Listed here are 9 crystals of two elements, each with its maximum atomic spin moment and degree of spin polarisation near the Fermi level as calculated in VASP at the r2SCAN level. Before these calculations, all structures were relaxed with PBE.

```
crystal	structure	max. spin moment of an atom (μB)	degree of spin polarisation (%)
FeAg	R-3m	3.108	67.0
FeNi2	I4/mmm	2.949	58.5
CrN	rock salt	2.861	74.6
FeCo2	I4/mmm	2.842	63.7
Fe4Co3	R3	2.828	70.4
Fe7Co	Im-3m	2.736	61.9
CrNi4	I4/m	2.379	8.1
Co2Mo	cubic Laves	1.832	25.3
AlCo	P2/m	1.326	6.4
```

Of all the crystals in the table, CrN has the highest degree of spin polarisation near the Fermi level at 74.6 %, while AlCo has the lowest at 6.4 %. There is a general tendency for the maximum atomic spin moment to be larger in crystals whose degree of spin polarisation near the Fermi level is higher, with some exceptions. The tendency does not hold for Fe4Co3 and FeNi2. Although the degree of spin polarisation near the Fermi level of Fe4Co3 is higher (70.4 % against 58.5 %), its maximum atomic spin moment is smaller than that of FeNi2 (2.828 μB against 2.949 μB).